Below are 16 films with (100) faces with their electron affinity, ionisation energy and band gap, as calculated using SIESTA 5.4.2 with LDA. All geometries come from an earlier relaxation with PBEsol.

```
crystal         crystal structure             film  electron affinity (eV)  ionisation energy (eV)  band gap (eV)
Mg3Zn2O5(100)                C2/m           17.3 Å                    3.94                     4.3          0.315
In5SbAs4(100)               I-4m2            6.6 Å                    4.65                     4.8          0.190
YAlO3(100)                   Pnma            5.3 Å                    2.68                     6.0          3.356
YAgTe2(100)               P-42_1m            3.5 Å                    4.29                     5.0          0.712
Si3Ge2Sn(100)                Imm2  6.0 Å, H-capped                    3.53                     4.6          1.064
LiTaO3(100)                  Cmcm           13.2 Å                    4.44                     8.0          3.538
GaInO3(100)                  C2/m           19.1 Å                    5.33                     6.9          1.615
Ga2InP3(100)                I-4m2            3.9 Å                    3.77                     5.3          1.572
SiGe3(100)                  P-4m2  9.9 Å, H-capped                    3.47                     4.5          1.002
Ga2O3(100)                   C2/m           17.9 Å                    5.24                     7.4          2.111
YScO3(100)                   C2/m           17.5 Å                    2.47                     6.1          3.658
Cd3Hg2Se5(100)              I-4m2            6.5 Å                    4.49                     5.7          1.197
YSc2InN4(100)               I-4m2            4.6 Å                    2.64                     3.7          1.031
GeO2(100)                  rutile           13.3 Å                    6.70                     8.4          1.724
CsHF2(100)                 I4/mcm            9.2 Å                    1.00                     7.5          6.521
InAlN2(100)                Pna2_1            5.7 Å                    4.31                     5.7          1.369
```

Where band gap is larger, ionisation energy is usually higher too. One exception: YScO3(100) has the larger band gap (3.658 eV against 1.724 eV for GeO2(100)), yet its ionisation energy (6.1 eV) is lower than that of GeO2(100) (8.4 eV). Another departure from the trend involves YSc2InN4(100) and In5SbAs4(100). Although the band gap of YSc2InN4(100) is larger (1.031 eV versus 0.190 eV), its ionisation energy of 3.7 eV is lower than the value of 4.8 eV for In5SbAs4(100). Band gap ranges from 0.190 eV for In5SbAs4(100) up to 6.521 eV for CsHF2(100).